This table collects calculated band gap and electron affinity for 9 single layers. The calculations used LDA and were carried out in GPAW 26.7.0. Geometries come from a prior relaxation with PBEsol.

| crystal | band gap (eV) | electron affinity (eV) |
|---|---|---|
| Sr3SO6 | 2.53 | 2.0 |
| SrBiO2F | 1.39 | 3.6 |
| SrBiTe2F | 0.81 | 4.7 |
| BiSb3Te6 | 0.69 | 4.6 |
| BiSb3Se6 | 0.49 | 5.2 |
| MnBi2Te4 | 0.37 | 4.5 |
| GeSnSb4Se8 | 0.32 | 4.8 |
| ZrHfSn2S8 | 0.17 | 6.5 |
| NbRhS4 | 0.15 | 5.8 |

The band gap mostly decreases as the electron affinity increases, with some exceptions. Compare SrBiTe2F and MnBi2Te4: the electron affinity is 4.7 eV for SrBiTe2F and 4.5 eV for MnBi2Te4, so SrBiTe2F has the larger electron affinity. Its band gap is nevertheless larger, at 0.81 eV against 0.37 eV. Averaged over the 3 crystals that contain strontium, the band gap is 1.58 eV. For the rest of the table the mean is 0.36 eV. Of the crystals in the table, Sr3SO6 has the largest band gap, at 2.53 eV, and NbRhS4 has the smallest band gap, at 0.15 eV.